### Crystals that contain lead: transverse speed of sound and bulk modulus

The table below lists transverse speed of sound and bulk modulus for 8 crystals that contain lead, all calculated at the PBEsol level with CP2K.

| crystal | structure | transverse speed of sound (km/s) | bulk modulus (GPa) |
|---|---|---|---|
| CdPb2S3 | P-3m1 | 1.9 | 65 |
| CaPbCl4 | R-3m | 1.8 | 42 |
| SnPb3Se4 | Cmmm | 2.0 | 52 |
| Ge3Pb | Cm | 1.9 | 48 |
| Pb4SeS3 | Pm-3m | 2.0 | 55 |
| Sr2TiPbO6 | P4/mmm | 3.6 | 136 |
| PbCl2 | fluorite | 1.5 | 41 |
| ZrPb2O6 | P-3m1 | 2.6 | 134 |

Ranked by transverse speed of sound, Sr2TiPbO6 stands at the top with 3.6 km/s and PbCl2 at the bottom with 1.5 km/s. Crystals with a higher bulk modulus mostly have a higher transverse speed of sound as well, though not in every case. For CdPb2S3 and SnPb3Se4, things go the other way: CdPb2S3 leads in bulk modulus with 65 GPa against 52 GPa, but its transverse speed of sound is lower, at 1.9 km/s compared with 2.0 km/s. The bulk modulus of Sr2TiPbO6 (136 GPa) is close to that of ZrPb2O6 (134 GPa), but the transverse speed of sound is not: 3.6 km/s compared with 2.6 km/s.